### Computed minimum direct gaps of selected crystals that contain aluminium

The table lists the minimum direct gaps of 10 crystals that contain aluminium, calculated with PBE in Quantum ESPRESSO. The crystal structures had been relaxed with PBEsol before these calculations. The mean atomic mass depends only on the formula and is therefore not a calculated result.

| crystal | minimum direct gap (eV) | mean atomic mass (u) |
|---|---|---|
| AlGa3Sb4 (P-43m) | 0.316 | 90.40 |
| Al3InO6 (R3) | 3.840 | 29.18 |
| NbAlO4 (Pnc2) | 3.378 | 30.65 |
| AlInAs2 (R3m) | 0.473 | 72.91 |
| Sc2AlInN4 (R-3m) | 2.112 | 35.97 |
| AlN (zinc blende) | 4.113 | 20.49 |
| Al3SbAs2 (Imm2) | 1.089 | 58.76 |
| Al2InN3 (I4/mmm) | 3.099 | 35.13 |
| LuAl3O6 (R3) | 5.267 | 35.19 |
| AlGa3P4 (P-43m) | 1.652 | 45.01 |

The largest minimum direct gap in the table is that of LuAl3O6, 5.267 eV, and the smallest is that of AlGa3Sb4, 0.316 eV. Crystals with a higher mean atomic mass mostly have a smaller minimum direct gap. This does not hold for LuAl3O6 and Al3InO6: LuAl3O6 has the higher mean atomic mass of the two, 35.19 u compared with 29.18 u, while its minimum direct gap of 5.267 eV is larger than the 3.840 eV of Al3InO6. The 3 crystals that contain oxygen have a mean minimum direct gap of 4.162 eV. For the others, the mean is 1.836 eV.